Computed densities of states near the Fermi level for crystals that contain platinum

Below are 11 crystals that contain platinum. The columns give their densities of states near the Fermi level. These values come from PBEsol calculations in Quantum ESPRESSO. The crystal structures were relaxed beforehand with PBE. The column for mean atomic mass needs no calculation. It follows directly from the formula.

| crystal | mean atomic mass (u) | DOS within 0.2 eV of the Fermi level (states/eV per atom) |
|---|---|---|
| Pt2Si3 (P6_3/mmc) | 94.88 | 0.31 |
| Ni2PtIrSi4 (Pm) | 77.13 | 0.29 |
| NiCu2Pt (Pmm2) | 95.22 | 1.02 |
| PdPtSi2 (P2_1/m) | 89.42 | 0.25 |
| Pd2Pt3 (R-3m) | 159.62 | 1.91 |
| InPt2 (cubic Laves) | 168.33 | 0.81 |
| NiPtSiGe (P2_1) | 88.62 | 0.41 |
| Hf2CoPt2Si4 (Imm2) | 102.05 | 0.54 |
| Pd3Pt2 (Immm) | 141.88 | 2.00 |
| AuPt3 (Cu3Au type) | 195.55 | 1.10 |
| Co2PtRh (Cmmm) | 103.96 | 1.30 |

Of all crystals here, Pd3Pt2 has the highest density of states near the Fermi level. Its value is 2.00 states/eV per atom. The lowest density of states near the Fermi level is that of PdPtSi2, at 0.25 states/eV per atom. The density of states near the Fermi level mostly grows with the mean atomic mass. A few crystals may break this pattern. InPt2 and Co2PtRh go against this tendency. InPt2 has the higher mean atomic mass, 168.33 u against 103.96 u. Yet its density of states near the Fermi level is lower, 0.81 states/eV per atom against 1.30 states/eV per atom. AuPt3 and Pd3Pt2 likewise go against the tendency. The mean atomic mass of AuPt3 (195.55 u) is higher than that of Pd3Pt2 (141.88 u). Even so, the density of states near the Fermi level of AuPt3 (1.10 states/eV per atom) is lower than that of Pd3Pt2 (2.00 states/eV per atom). Split the table by whether the crystals contain silicon. The 5 that do have a mean density of states near the Fermi level of 0.36 states/eV per atom. The rest have 1.36 states/eV per atom. The mean atomic mass hardly differs between Hf2CoPt2Si4 and Co2PtRh. It is 102.05 u and 103.96 u. The density of states near the Fermi level is clearly different, at 0.54 states/eV per atom and 1.30 states/eV per atom.